Computed surface energy and mean nearest-neighbour distance of films that contain carbon

Calculated surface energy and mean nearest-neighbour distance are given here for 10 films that contain carbon. The method is PBEsol, and the program is GPAW 26.7.0.

| crystal | crystal structure | film | surface energy (J/m²) | mean nearest-neighbour distance (Å) |
|---|---|---|---|---|
| HfNbC2(10-10) | R-3m | 4.6 Å | 4.130 | 2.078 |
| Nb2CN(10-10) | P-3m1 | 10.4 Å | 2.657 | 2.153 |
| YNi2B2C(100) | I4/mmm | 7.0 Å | 2.452 | 1.823 |
| Ta2NbC3(10-11) | P-62m | 10.0 Å | 2.429 | 2.077 |
| VSiC2(11-20) | P3m1 | 6.2 Å | 2.412 | 1.847 |
| TaC(10-10) | P6_3mc | 11.8 Å | 2.284 | 2.041 |
| Si3C(110) | Imm2 | 9.7 Å | 1.534 | 1.878 |
| ZrSiC2(11-20) | R3m | 8.2 Å | 1.474 | 1.936 |
| Pt2GeCO2(010) | Pc | 5.4 Å | 0.496 | 1.676 |
| CO2(0001) | P3_121 | 7.7 Å | -0.784 | 1.332 |

The table shows a tendency. As the mean nearest-neighbour distance grows, the surface energy mostly grows as well. The tendency fails for TaC(10-10) and YNi2B2C(100). The mean nearest-neighbour distance is 2.041 Å for TaC(10-10) and 1.823 Å for YNi2B2C(100). The surface energy is 2.284 J/m² for TaC(10-10) and 2.452 J/m² for YNi2B2C(100), so that of TaC(10-10) is lower. ZrSiC2(11-20) and VSiC2(11-20) form another exception. ZrSiC2(11-20) has the larger mean nearest-neighbour distance of the two, at 1.936 Å against 1.847 Å. Its surface energy, however, is lower than that of VSiC2(11-20), at 1.474 J/m² against 2.412 J/m².